The table below lists the electron affinity and minimum direct gap of 9 films that contain arsenic, all calculated with PBE in Quantum ESPRESSO.

| crystal | crystal structure | film | electron affinity (eV) | minimum direct gap (eV) |
|---|---|---|---|---|
| AlGa2As2P(11-20) | P3m1 | 8.0 Å | 4.0 | 1.52 |
| Mg2Sn2BiAs3(11-20) | – | 9 Å, Bi at the surface | 4.3 | 0.35 |
| Ga4As3P(11-20) | R3m | 8.0 Å | 3.9 | 1.31 |
| AlAs(110) | zinc blende | 8.1 Å | 4.2 | 1.67 |
| Al3Ga2As5(11-20) | R3m | 4.1 Å | 3.7 | 1.91 |
| In5As2P2N(11-20) | R3m | 8.3 Å | 4.4 | 0.72 |
| PbAs2O6(11-20) | P-31m | 5.0 Å | 3.5 | 3.46 |
| In5As2P3(100) | I-4m2 | 4.3 Å | 3.6 | 1.55 |
| AlGaAsN(11-20) | P3m1 | 5.4 Å | 4.6 | 0.82 |

PbAs2O6(11-20) comes out with the largest minimum direct gap in the table, 3.46 eV, whilst Mg2Sn2BiAs3(11-20) has the smallest minimum direct gap, 0.35 eV. Broadly speaking, the electron affinity falls as the minimum direct gap rises, though there are some exceptions. AlAs(110) goes against this. Its minimum direct gap is larger than that of Ga4As3P(11-20) (1.67 eV against 1.31 eV), yet its electron affinity is larger (4.2 eV against 3.9 eV).